# Results for crystals of two elements: maximum atomic spin moment, degree of spin polarisation near the Fermi level and density of states near the Fermi level

For 11 crystals of two elements, the maximum atomic spin moment, degree of spin polarisation near the Fermi level and density of states near the Fermi level were calculated with r2SCAN+rVV10, using the unnamed code. The values are collected below. All structures used here come from an earlier relaxation with PBE.

```
crystal,max. spin moment of an atom (μB),degree of spin polarisation (%),DOS within 0.2 eV of the Fermi level (states/eV per atom)
Fe2O3 (R-3c),3.3,35.8,0.573
FeNi (P4/mmm),3.0,56.2,0.595
Fe4Ni (I4/m),2.9,56.7,0.622
Co3Mo (P6_3/mmc),0.8,25.9,0.671
FeNi3 (Pmmn),3.1,61.1,0.698
Co9Cu (Amm2),1.9,65.5,0.735
Co2Cu (I4/mmm),1.9,61.7,0.752
CoRh (WC type),2.2,51.1,0.786
Co3Ge2 (P-6m2),1.4,55.0,0.871
Ni2Cu (I4/mmm),0.7,71.9,1.060
Ni3Ru (R-3m),0.9,32.9,1.408
```

The largest maximum atomic spin moment in the set belongs to Fe2O3 at 3.3 μB, the smallest to Ni2Cu at 0.7 μB. On the whole, the density of states near the Fermi level falls as the maximum atomic spin moment rises: where the maximum atomic spin moment is larger, the density of states near the Fermi level tends to be lower. CoRh and Co3Mo go the other way. Although the maximum atomic spin moment of CoRh is larger (2.2 μB versus 0.8 μB), its density of states near the Fermi level of 0.786 states/eV per atom is higher than the 0.671 states/eV per atom found for Co3Mo.